**Calculated mean nearest-neighbour distance and net spin moment per atom of films with (110) faces**

For 13 films with (110) faces we calculated the mean nearest-neighbour distance and net spin moment per atom with PBEsol, using VASP 6.6.1, and collected the results in the table below.

```
crystal        crystal structure                    film  mean nearest-neighbour distance (Å)  net moment per atom (μB)
LiGd(110)              CsCl type                   5.2 Å                                3.208                       3.8
CePt(110)                   Cmcm                   7.2 Å                                2.819                       0.4
MnFePt2(110)                   –  8 Å, Mn at the surface                                2.645                       1.9
NiPt(110)                 P4/mmm                   7.6 Å                                2.556                       0.5
MnRh2Ge(110)             Heusler                   8.5 Å                                2.532                       1.1
FeRh(110)              CsCl type                   8.4 Å                                2.526                       2.1
AlCo2Rh(110)                Pmmm                   8.4 Å                                2.489                       0.8
CoNiRu2(110)                Pmmm                   8.4 Å                                2.481                       0.3
AlCo2Cu2(110)               Imm2                   6.2 Å                                2.418                       0.6
Co4Rh(110)                  I4/m                  11.9 Å                                2.410                       1.5
AlFe2Co(110)              P4/mmm                   7.7 Å                                2.389                       1.5
CoNiPd(110)                 I4mm                   3.7 Å                                2.351                       1.0
GdC2(110)                 I4/mmm                   5.2 Å                                1.688                       2.3
```

LiGd(110) has the largest mean nearest-neighbour distance in the table, at 3.208 Å. The smallest mean nearest-neighbour distance belongs to GdC2(110), at 1.688 Å. Within this set, there is no clear link between mean nearest-neighbour distance and net spin moment per atom. Compare NiPt(110) and FeRh(110). Their mean nearest-neighbour distances, 2.556 Å and 2.526 Å, are close, while their net spin moments per atom are not: 0.5 μB for NiPt(110), 2.1 μB for FeRh(110).